Table of Fermi velocities for crystals with the Heusler structure

For 11 crystals with the Heusler structure, the Fermi velocities were calculated with PBEsol using Quantum ESPRESSO 7.5, and the results are collected in the table below. These calculations start from structures that had already been relaxed with PBE. Unlike the other columns, the mean atomic mass requires no calculation, as it is fixed by the formula.

```json
[
  {"crystal": "InAg2Au", "mean atomic mass (u)": 131.88, "mean Fermi velocity (×10⁵ m/s)": 12.7},
  {"crystal": "InAuPd2", "mean atomic mass (u)": 131.16, "mean Fermi velocity (×10⁵ m/s)": 8.7},
  {"crystal": "MgNi2Sn", "mean atomic mass (u)": 65.10, "mean Fermi velocity (×10⁵ m/s)": 6.4},
  {"crystal": "Al2CoRu", "mean atomic mass (u)": 53.49, "mean Fermi velocity (×10⁵ m/s)": 4.8},
  {"crystal": "MnCd2Rh", "mean atomic mass (u)": 95.67, "mean Fermi velocity (×10⁵ m/s)": 4.6},
  {"crystal": "MnInNi2", "mean atomic mass (u)": 71.79, "mean Fermi velocity (×10⁵ m/s)": 4.6},
  {"crystal": "MnNi2Sn", "mean atomic mass (u)": 72.76, "mean Fermi velocity (×10⁵ m/s)": 4.5},
  {"crystal": "Ca2LiMg", "mean atomic mass (u)": 27.85, "mean Fermi velocity (×10⁵ m/s)": 4.4},
  {"crystal": "MnNi2Ge", "mean atomic mass (u)": 61.24, "mean Fermi velocity (×10⁵ m/s)": 4.1},
  {"crystal": "TiTaRu2", "mean atomic mass (u)": 107.74, "mean Fermi velocity (×10⁵ m/s)": 3.4},
  {"crystal": "MgIr2Sn", "mean atomic mass (u)": 131.86, "mean Fermi velocity (×10⁵ m/s)": 3.4}
]
```

For the 3 entries that contain indium, the mean Fermi velocity comes to 8.7 ×10⁵ m/s. For all other entries it is 4.5 ×10⁵ m/s. The mean atomic mass does not appear to follow the Fermi velocity in any consistent way here.